## The elastic constant C44, mean nearest-neighbour distance, longitudinal speed of sound and bulk modulus of some crystals of space group Fm-3m

This table covers 17 crystals of space group Fm-3m. For each one it gives the elastic constant C44, mean nearest-neighbour distance, longitudinal speed of sound and bulk modulus. We calculated these with MACE-MPA-0, using MACE.

| crystal | C44 (GPa) | mean nearest-neighbour distance (Å) | longitudinal speed of sound (km/s) | bulk modulus (GPa) |
|---|---|---|---|---|
| Ni7Cu | 129 | 2.4982 | 5.971 | 200 |
| BaSrTi2O6 | 117 | 2.1600 | 7.630 | 174 |
| FeW3 | 114 | 2.6918 | 4.925 | 275 |
| TaFe3 | 100 | 2.5651 | 5.177 | 197 |
| K2TaSbO6 | 98 | 2.1761 | 7.019 | 151 |
| SrMgTi2O6 | 89 | 2.1092 | 8.505 | 181 |
| SrCaHf2O6 | 76 | 2.2314 | 6.523 | 167 |
| La2TiCuO6 | 74 | 2.1131 | 6.175 | 183 |
| KYHf2O6 | 67 | 2.2227 | 6.345 | 164 |
| K2HfRuO6 | 65 | 2.1420 | 6.743 | 151 |
| Ba2SnPbO6 | 61 | 2.2787 | 5.306 | 120 |
| SrCaRu2O6 | 54 | 2.1436 | 6.518 | 173 |
| Ca2FeH6 | 41 | 1.7911 | 6.958 | 70 |
| Ca6SiBiN2 | 38 | 2.6603 | 5.072 | 47 |
| Mg7Mn | 34 | 3.1193 | 5.653 | 43 |
| Sr2AgIO6 | 23 | 2.1617 | 4.821 | 92 |
| Ba2LaNbO6 | 20 | 2.2744 | 5.352 | 122 |

Crystals with a higher longitudinal speed of sound mostly have a smaller mean nearest-neighbour distance. This is a trend, not a strict rule. An exception is Ni7Cu. Its longitudinal speed of sound is higher than that of Sr2AgIO6, at 5.971 km/s against 4.821 km/s. Its mean nearest-neighbour distance is larger, though, at 2.4982 Å against 2.1617 Å.

The same happens with K2TaSbO6 and La2TiCuO6. K2TaSbO6 has a higher longitudinal speed of sound than La2TiCuO6, 7.019 km/s compared with 6.175 km/s. Its mean nearest-neighbour distance is larger, though: 2.1761 Å compared with 2.1131 Å. Of all the crystals, SrMgTi2O6 has the highest longitudinal speed of sound (8.505 km/s). Sr2AgIO6 has the lowest longitudinal speed of sound (4.821 km/s). The mean longitudinal speed of sound is 7.437 km/s for the 3 crystals that contain titanium. It is 5.885 km/s for the other crystals.

Not all of these crystals may be possible to make. Calculations like these cannot tell. Some exist only on paper.